### Computed Fermi velocity and mean nearest-neighbour distance of some crystals of space group I4/mmm

For 20 crystals of space group I4/mmm, the following table gives the Fermi velocity and mean nearest-neighbour distance. All values were calculated with r2SCAN, using GPAW.

```
crystal  mean Fermi velocity (×10⁵ m/s)  mean nearest-neighbour distance (Å)
KO2                                1.25                                 1.76
Rh2IrSn                            2.27                                 2.77
TaNiSi2                            3.26                                 2.58
Al2Co                              3.26                                 2.49
Zr2Cd                              3.59                                 3.08
Hf2Cd                              3.84                                 3.06
TaGa3                              3.86                                 2.69
FeCo2Pd                            3.96                                 2.59
TiGe2                              4.67                                 2.75
WGe2                               4.70                                 2.67
TiAl3                              5.02                                 2.70
VSi2                               5.33                                 2.56
Al2Ir                              5.74                                 2.63
CaGe2                              5.95                                 2.53
PtGe2                              7.07                                 2.57
NbGe2                              7.47                                 2.77
HgBi3                             10.71                                 3.39
Pt2Si                             11.21                                 2.48
Cu                                11.36                                 2.47
Au                                14.60                                 2.88
```

Knowing the mean nearest-neighbour distance of a crystal in this table tells us little about its Fermi velocity. Although Al2Co and Cu are almost alike in mean nearest-neighbour distance (2.49 Å against 2.47 Å), they are clearly apart in Fermi velocity, with 3.26 ×10⁵ m/s and 11.36 ×10⁵ m/s. The Fermi velocity ranges from 1.25 ×10⁵ m/s for KO2 to 14.60 ×10⁵ m/s for Au.